We calculated the band gaps of 12 crystals of space group Pm that contain phosphorus with HSE06@PBE as implemented in GPAW, and the table that follows reports the values obtained. The geometries entering the calculations had been obtained earlier by relaxation with LDA. No calculation was needed for the mean atomic mass, which is obtained directly from the chemical formula.

```json
[
  {"crystal": "GaIn5P6", "mean atomic mass (u)": 69, "band gap (eV)": 1.5},
  {"crystal": "GaIn7As2P6", "mean atomic mass (u)": 76, "band gap (eV)": 1.3},
  {"crystal": "GaIn5As3P3", "mean atomic mass (u)": 80, "band gap (eV)": 1.0},
  {"crystal": "Ga3InAs3P", "mean atomic mass (u)": 72, "band gap (eV)": 1.1},
  {"crystal": "Al2In2As3P", "mean atomic mass (u)": 67, "band gap (eV)": 1.6},
  {"crystal": "In7BAs2P6", "mean atomic mass (u)": 72, "band gap (eV)": 0.9},
  {"crystal": "AlInSbP", "mean atomic mass (u)": 74, "band gap (eV)": 0.8},
  {"crystal": "AlGa3As3P", "mean atomic mass (u)": 61, "band gap (eV)": 1.8},
  {"crystal": "Ga2AsP", "mean atomic mass (u)": 61, "band gap (eV)": 2.0},
  {"crystal": "YAlGa2P4", "mean atomic mass (u)": 47, "band gap (eV)": 1.7},
  {"crystal": "AlIn7As2P6", "mean atomic mass (u)": 73, "band gap (eV)": 1.5},
  {"crystal": "AlInAsP", "mean atomic mass (u)": 62, "band gap (eV)": 1.7}
]
```

The band gap spans a range from 0.8 eV for AlInSbP up to 2.0 eV for Ga2AsP. The mean atomic mass and the band gap broadly move in opposite directions, so that crystals whose mean atomic mass is higher usually have a smaller band gap. An exception to the trend appears when GaIn7As2P6 is compared with In7BAs2P6. The mean atomic mass of GaIn7As2P6, 76 u, is higher than that of In7BAs2P6, 72 u, and still its band gap is larger, 1.3 eV against 0.9 eV. For In7BAs2P6 the mean atomic mass is 72 u and for AlIn7As2P6 it is 73 u, so the two hardly differ, yet the band gap amounts to 0.9 eV in the first case and 1.5 eV in the second.